We compute the formation energy and density of 14 crystals of three elements with PBEsol, using VASP, and collect the results in the table.

```
crystal   structure  formation energy (eV/atom)  density (g/cm³)
Co5W2Mo        Cmmm                       0.030           13.096
TaNbSb4        P2/c                      -0.264            9.504
RbTa2O5        Cmmm                      -2.689            8.687
MnWO4          Cmmm                      -1.957            7.839
AlCuMo         Imma                      -0.168            7.746
Zr6ZnCu        Pm-3                      -0.078            7.150
Cd5SnO6        P31m                      -1.075            6.520
YAgTe2         P3m1                      -0.878            6.182
Ba2ZrTe4     I4/mmm                      -1.296            5.561
CoNiSi4        C2/m                      -0.559            5.035
NaReO4     I4_1/amd                      -1.744            4.537
Cs2PtSi2      P-3m1                      -0.012            3.998
Na2PF            P3                      -1.205            2.138
KBC7           Amm2                      -0.116            1.896
```

Co5W2Mo shows the highest density in the table (13.096 g/cm³), while KBC7 shows the lowest (1.896 g/cm³). The formation energy does not follow the density in any clear way here.